## Table of lattice parameter a, longitudinal speed of sound, shear modulus and transverse speed of sound for crystals of space group Pm that contain molybdenum

I calculated lattice parameter a, longitudinal speed of sound, shear modulus and transverse speed of sound for 13 crystals of space group Pm that contain molybdenum with SevenNet-l3i5, using SevenNet 0.13.0. The results are collected in the table below.

```
crystal         a (Å)  longitudinal speed of sound (km/s)  shear modulus (GPa)  transverse speed of sound (km/s)
Ti3MoSi4       4.9688                               7.470                 74.5                               3.9
Hf2TiMoSi4     5.0793                               5.828                 73.2                               3.0
Zn6WMoN8       5.3739                               5.251                 39.4                               2.5
NiPt4WMoSi5    5.4569                               4.628                 46.8                               2.0
Cu2Ir2W3Mo     5.4676                               4.659                 64.8                               2.0
Cr3FeCoMoB4    5.4917                               7.945                127.9                               4.2
CrFeCoMo3B4    5.6383                               7.378                111.7                               3.7
TaWMo2As2P2    5.7196                               5.018                 68.0                               2.6
Ti4W3MoSi8     6.1485                               6.069                 67.2                               3.0
HfNbCo4Mo2Si4  6.1496                               6.065                 76.2                               3.0
TaNbIr4Mo2Si4  6.3465                               4.929                 61.0                               2.2
TiNiMo2Ge8     6.7655                               4.587                 31.0                               2.0
HfTiMo2Si8     6.9342                               6.346                 48.7                               2.8
```

The largest lattice parameter a in the table belongs to HfTiMo2Si8 (6.9342 Å), the smallest to Ti3MoSi4 (4.9688 Å). Comparing the lattice parameter a with the shear modulus, I find no consistent pattern. The lattice parameter a hardly separates NiPt4WMoSi5 from Cr3FeCoMoB4 (5.4569 Å against 5.4917 Å). The shear modulus, however, does: 46.8 GPa for NiPt4WMoSi5, 127.9 GPa for Cr3FeCoMoB4.